Calculated values of the ionisation energy and minimum direct gap are reported for 7 films with (001) faces. GPAW 26.7.0 was used throughout, with PBEsol as the method. The crystal structures had been relaxed beforehand with r2SCAN.

```
crystal      crystal structure    film  ionisation energy (eV)  minimum direct gap (eV)
HfSnO4(001)             P2_1/m  13.6 Å                     6.8                      2.1
InCl(001)                 Cmcm   9.0 Å                     5.2                      2.0
NaI(001)             rock salt  12.8 Å                     6.1                      3.7
AgCl(001)            rock salt  22.2 Å                     5.5                      2.1
SnS2(001)                Fd-3m  10.4 Å                     5.8                      0.9
AlSiP3(001)               Pnma  12.1 Å                     5.0                      0.7
SiO2(001)             P4_12_12   5.3 Å                     7.7                      3.7
```

The lowest ionisation energy is obtained for AlSiP3(001), with 5.0 eV, and the highest for SiO2(001), with 7.7 eV. Crystals with a larger minimum direct gap tend to have a higher ionisation energy as well. A deviation is observed for InCl(001) compared with SnS2(001). Its minimum direct gap is larger (2.0 eV against 0.9 eV), but its ionisation energy (5.2 eV) is lower than that of SnS2(001) (5.8 eV).